This table holds the calculated maximum atomic spin moment and band gap of 13 crystals that contain iron. The calculations were done in VASP at the HSE06 level. The structures used here come from an earlier relaxation with r2SCAN. The column with the mean atomic mass needs no calculation, since the formula alone determines it.

```json
[
  {"crystal": "GaFe3 (Cu3Au type)", "max. spin moment of an atom (μB)": 2.799, "mean atomic mass (u)": 59.31, "band gap (eV)": 0.0},
  {"crystal": "SrTiFe2O6 (P4/mmm)", "max. spin moment of an atom (μB)": 3.953, "mean atomic mass (u)": 34.32, "band gap (eV)": 0.0},
  {"crystal": "CaFeSbF (P4/nmm)", "max. spin moment of an atom (μB)": 3.068, "mean atomic mass (u)": 59.17, "band gap (eV)": 0.0},
  {"crystal": "Al2FeRuO6 (C2/m)", "max. spin moment of an atom (μB)": 3.762, "mean atomic mass (u)": 30.69, "band gap (eV)": 0.0},
  {"crystal": "TiFeO3 (R3c)", "max. spin moment of an atom (μB)": 3.710, "mean atomic mass (u)": 30.34, "band gap (eV)": 1.7},
  {"crystal": "TiFeO3 (R-3)", "max. spin moment of an atom (μB)": 3.682, "mean atomic mass (u)": 30.34, "band gap (eV)": 1.9},
  {"crystal": "TaFePb2O6 (Pmm2)", "max. spin moment of an atom (μB)": 4.224, "mean atomic mass (u)": 74.72, "band gap (eV)": 2.1},
  {"crystal": "ZnFe4NiO8 (R3m)", "max. spin moment of an atom (μB)": 4.232, "mean atomic mass (u)": 33.96, "band gap (eV)": 2.4},
  {"crystal": "Li3Fe3PtO8 (R-3m)", "max. spin moment of an atom (μB)": 4.199, "mean atomic mass (u)": 34.10, "band gap (eV)": 2.4},
  {"crystal": "CaFeClO2 (C2/m)", "max. spin moment of an atom (μB)": 4.176, "mean atomic mass (u)": 32.67, "band gap (eV)": 2.8},
  {"crystal": "TaFeO4 (Cmm2)", "max. spin moment of an atom (μB)": 4.264, "mean atomic mass (u)": 50.13, "band gap (eV)": 2.8},
  {"crystal": "LaFeO3 (R3m)", "max. spin moment of an atom (μB)": 4.078, "mean atomic mass (u)": 48.55, "band gap (eV)": 3.6},
  {"crystal": "RbFeF4 (P4/mmm)", "max. spin moment of an atom (μB)": 4.316, "mean atomic mass (u)": 36.22, "band gap (eV)": 4.8}
]
```

Crystals with a larger band gap mostly have a larger maximum atomic spin moment as well. An exception: LaFeO3 has a band gap of 3.6 eV and ZnFe4NiO8 one of 2.4 eV, so the band gap of LaFeO3 is larger. Even so, the maximum atomic spin moment of LaFeO3 (4.078 μB) is smaller than that of ZnFe4NiO8 (4.232 μB).

Bear in mind that some of these crystals exist only on paper, and calculations like these don't show which ones can be made.